Comparing maximum zone-centre phonon frequency without LO shift, mean nearest-neighbour distance, effective electron mass and effective hole mass in crystals that contain tin

The table below collects the maximum zone-centre phonon frequency without LO shift, mean nearest-neighbour distance, effective electron mass and effective hole mass for 10 crystals that contain tin, computed with PBEsol in the unnamed plane-wave code.

```
crystal     structure  max. phonon at Γ, no LO shift (cm⁻¹)  mean nearest-neighbour distance (Å)  electron mass (mₑ)  hole mass (mₑ)
MgSnPbBr6        P312                                201.49                                2.760                0.34            0.53
Zn2SiSnP4         I-4                                455.58                                2.317                0.39            0.22
MgZnSnO3         P3m1                                567.86                                2.037                0.32            2.92
Ba2Sn3O8         C2/m                                593.56                                2.146                0.37            2.10
Ba2SnPbO6        I4/m                                663.43                                2.214                0.33            1.40
KScSn2O6       P4/mmm                                818.74                                2.151                0.24            1.46
Si4SnC5            Cm                                857.27                                1.905                0.29            0.62
SiGe3Sn2N8         Cm                                861.58                                1.946                0.18            0.83
Si2GeSnO8          Pm                                874.66                                1.834                0.33            1.40
Si5SnC6          P3m1                                933.71                                1.896                0.41            0.60
```

If we look down the maximum zone-centre phonon frequency without LO shift column, Si5SnC6 has the highest maximum zone-centre phonon frequency without LO shift, 933.71 cm⁻¹, while MgSnPbBr6 has the lowest maximum zone-centre phonon frequency without LO shift, 201.49 cm⁻¹. There's a trend here: go to a higher maximum zone-centre phonon frequency without LO shift and the mean nearest-neighbour distance tends to be smaller. Not every pair fits. With 663.43 cm⁻¹, Ba2SnPbO6 has a higher maximum zone-centre phonon frequency without LO shift than MgZnSnO3 (567.86 cm⁻¹), and still its mean nearest-neighbour distance of 2.214 Å is larger than that of MgZnSnO3, 2.037 Å. The 5 crystals that contain silicon have a mean maximum zone-centre phonon frequency without LO shift of 796.56 cm⁻¹, and the rest a mean of 569.02 cm⁻¹.

These are calculations, so they do not show whether every crystal here can be made. A few exist only on paper.